## Minimum direct gaps of crystals of three elements

Here we look at 13 crystals of three elements. Their minimum direct gaps, given in the table, come from calculations with LDA carried out in GPAW 26.7.0. We start from structures that had already been relaxed with PBEsol. Unlike the other columns, the mean atomic mass needs no calculation of this kind, since it follows from the formula.

\begin{tabular}{lrrr}
\hline
crystal & structure & mean atomic mass (u) & minimum direct gap (eV) \\
\hline
AlGa2N3 & R3 & 34.74 & 2.749 \\
Cd2SeS & Pm & 83.96 & 0.518 \\
SnPI & Cm & 92.19 & 0.472 \\
MgSnO2 & P2\_1/m & 43.75 & 2.331 \\
Bi4Te3S3 & Cm & 131.49 & 0.517 \\
MgCdTe2 & P3m1 & 97.98 & 1.162 \\
Hf2SeN2 & Immm & 92.79 & 1.779 \\
MgSiN2 & Pna2\_1 & 20.10 & 4.576 \\
HfSnO4 & Cmmm & 60.20 & 2.225 \\
Zr4HfO10 & I4/m & 46.89 & 3.609 \\
Y2CdSe4 & spinel & 86.59 & 0.355 \\
Al3InAs4 & P-43m & 61.93 & 1.174 \\
KAgO2 & Cmcm & 44.74 & 1.315 \\
\hline
\end{tabular}

The mean atomic mass and the minimum direct gap tend to move in opposite directions: where the mean atomic mass is higher, the minimum direct gap is usually smaller. One exception is MgCdTe2 compared with Y2CdSe4. Its mean atomic mass of 97.98 u exceeds the 86.59 u of Y2CdSe4, while its minimum direct gap of 1.162 eV is larger than the 0.355 eV of Y2CdSe4. The minimum direct gap is largest for MgSiN2, at 4.576 eV, and smallest for Y2CdSe4, at 0.355 eV.